rVV10 calculations in the unnamed plane-wave code give the volume per atom and formation energy shown below for 16 crystals that contain boron. Unlike the other columns, the mean atomic mass follows from the formula alone.

```json
[
  {"crystal": "B5SbN6 (P-6m2)", "volume per atom (Å³)": 12.24, "mean atomic mass (u)": 21.65, "formation energy (eV/atom)": 0.696},
  {"crystal": "Cd3BN3 (P4/mmm)", "volume per atom (Å³)": 14.02, "mean atomic mass (u)": 55.72, "formation energy (eV/atom)": 0.124},
  {"crystal": "Al3BN4 (P-6m2)", "volume per atom (Å³)": 12.49, "mean atomic mass (u)": 18.47, "formation energy (eV/atom)": -0.716},
  {"crystal": "AlGa2BAs4 (Pmm2)", "volume per atom (Å³)": 25.05, "mean atomic mass (u)": 59.62, "formation energy (eV/atom)": 0.320},
  {"crystal": "InB5N6 (P-6m2)", "volume per atom (Å³)": 11.65, "mean atomic mass (u)": 21.08, "formation energy (eV/atom)": 0.436},
  {"crystal": "Al2B4PN5 (Cm)", "volume per atom (Å³)": 12.38, "mean atomic mass (u)": 16.52, "formation energy (eV/atom)": -0.810},
  {"crystal": "AlBP2 (C2/m)", "volume per atom (Å³)": 16.07, "mean atomic mass (u)": 24.93, "formation energy (eV/atom)": -0.237},
  {"crystal": "BSbN2 (Pmma)", "volume per atom (Å³)": 13.50, "mean atomic mass (u)": 40.15, "formation energy (eV/atom)": 0.283},
  {"crystal": "B3SbN4 (Amm2)", "volume per atom (Å³)": 13.59, "mean atomic mass (u)": 26.28, "formation energy (eV/atom)": -0.102},
  {"crystal": "GaB2Sb2P (Amm2)", "volume per atom (Å³)": 23.50, "mean atomic mass (u)": 60.97, "formation energy (eV/atom)": 0.643},
  {"crystal": "LiInAu2B4C4 (P-3m1)", "volume per atom (Å³)": 11.83, "mean atomic mass (u)": 50.58, "formation energy (eV/atom)": 0.189},
  {"crystal": "AlB3N4 (Imm2)", "volume per atom (Å³)": 10.31, "mean atomic mass (u)": 14.43, "formation energy (eV/atom)": -0.910},
  {"crystal": "NiBN2 (P-6m2)", "volume per atom (Å³)": 11.67, "mean atomic mass (u)": 24.38, "formation energy (eV/atom)": 0.272},
  {"crystal": "Zn3BN3 (P4/mmm)", "volume per atom (Å³)": 10.90, "mean atomic mass (u)": 35.57, "formation energy (eV/atom)": -0.045},
  {"crystal": "B2SbN (C2/m)", "volume per atom (Å³)": 13.34, "mean atomic mass (u)": 39.35, "formation energy (eV/atom)": 0.143},
  {"crystal": "AlB2N3 (Amm2)", "volume per atom (Å³)": 10.62, "mean atomic mass (u)": 15.10, "formation energy (eV/atom)": -1.000}
]
```

Where the volume per atom is larger, the mean atomic mass is usually higher too. Compared with Zn3BN3, Al3BN4 has a larger volume per atom (12.49 Å³, 10.90 Å³) and still a lower mean atomic mass (18.47 u, 35.57 u). Of all entries, AlGa2BAs4 has the largest volume per atom, at 25.05 Å³, and AlB3N4 the smallest, at 10.31 Å³. Although InB5N6 and LiInAu2B4C4 nearly match in volume per atom (11.65 Å³ against 11.83 Å³), their mean atomic masses are clearly apart, 21.08 u against 50.58 u.